The following table holds the elastic constant C11, longitudinal speed of sound, Debye temperature and elastic constant C13 of 8 crystals that contain nickel. All values come from calculations with MACE-MPA-0 in MACE.

| crystal | structure | C11 (GPa) | longitudinal speed of sound (km/s) | elastic Debye temperature (K) | C13 (GPa) |
|---|---|---|---|---|---|
| Co2NiRh | R-3m | 386.47 | 6.01 | 482.11 | 108.2 |
| Mn2CoNi2 | I4mm | 330.26 | 5.90 | 472.77 | 150.5 |
| Al4CoNi2Pt | P4/mmm | 246.21 | 5.87 | 418.73 | 165.3 |
| In3Ni9C | P4/mmm | 247.67 | 5.23 | 393.54 | 122.0 |
| Mn2Ni3Pd3 | P-4m2 | 207.77 | 5.16 | 380.08 | 124.8 |
| HfZn5Ni | P4/mmm | 153.93 | 4.34 | 307.07 | 86.3 |
| Ni4WMo3 | P-6m2 | 336.21 | 5.48 | 282.22 | 194.6 |
| KFeNiAs2 | I-4m2 | 79.87 | 3.68 | 243.86 | 31.6 |

In most cases a higher Debye temperature comes with a higher longitudinal speed of sound. A comparison of Mn2Ni3Pd3 and Ni4WMo3 runs against this tendency. Mn2Ni3Pd3 has the higher Debye temperature of the two (380.08 K against 282.22 K), while its longitudinal speed of sound (5.16 km/s) is lower than that of Ni4WMo3 (5.48 km/s). Co2NiRh gives the highest Debye temperature, 482.11 K. At the other end, KFeNiAs2 gives 243.86 K. Grouping the 3 crystals that contain cobalt gives a mean Debye temperature of 457.87 K. Outside this group the mean is 321.35 K.